Listed below are the band gaps of 6 crystals that contain barium, as calculated with PBE+D3 in VASP. The column for mean atomic mass comes straight from the formula of each crystal, not from the calculations.

```
crystal                    band gap (eV)  mean atomic mass (u)
Ba2SnPbO6 (P4/mmm)                 0.000                  69.7
BaLa2Cu2O6 (I4/mmm)                0.000                  58.0
BaSnO3 (cubic perovskite)          0.604                  60.8
BaSnO2 (P4mm)                      0.934                  72.0
BaS (rock salt)                    2.199                  84.7
Cs2BaPbCl6 (P4/mmm)                2.787                  82.3
```

Averaged over the 3 crystals that contain tin, the band gap is 0.513 eV, against 1.662 eV for the rest. Crystals with a larger band gap mostly have a higher mean atomic mass as well, though the rule does not hold for every pair. Against this tendency, BaSnO3 has a larger band gap than Ba2SnPbO6 (0.604 eV against 0.000 eV) but a lower mean atomic mass (60.8 u against 69.7 u).